## Density of states near the Fermi level and net spin moment per atom of crystals of the Cu3Au type

The table lists the density of states near the Fermi level and net spin moment per atom of 7 crystals of the Cu3Au type, calculated with vdW-DF-cx in SIESTA 5.4.2.

| crystal | DOS within 0.2 eV of the Fermi level (states/eV per atom) | net moment per atom (μB) |
|---|---|---|
| Fe3Pt | 1.149 | 2.025 |
| FePd3 | 0.848 | 1.066 |
| FeNi3 | 0.746 | 1.178 |
| FeIr3 | 1.413 | 0.692 |
| Ni3Pt | 1.652 | 0.577 |
| Fe3Pd | 1.097 | 2.083 |
| CoPt3 | 1.440 | 0.685 |

Crystals with a higher density of states near the Fermi level mostly had a smaller net spin moment per atom. Fe3Pt was an exception when compared with FePd3. Its density of states near the Fermi level was higher, 1.149 states/eV per atom against 0.848 states/eV per atom, and yet its net spin moment per atom was larger, 2.025 μB against 1.066 μB.

The calculated density of states near the Fermi level was highest for Ni3Pt (1.652 states/eV per atom) and lowest for FeNi3 (0.746 states/eV per atom). The 3 crystals that contain platinum had a mean density of states near the Fermi level of 1.414 states/eV per atom, the others one of 1.026 states/eV per atom.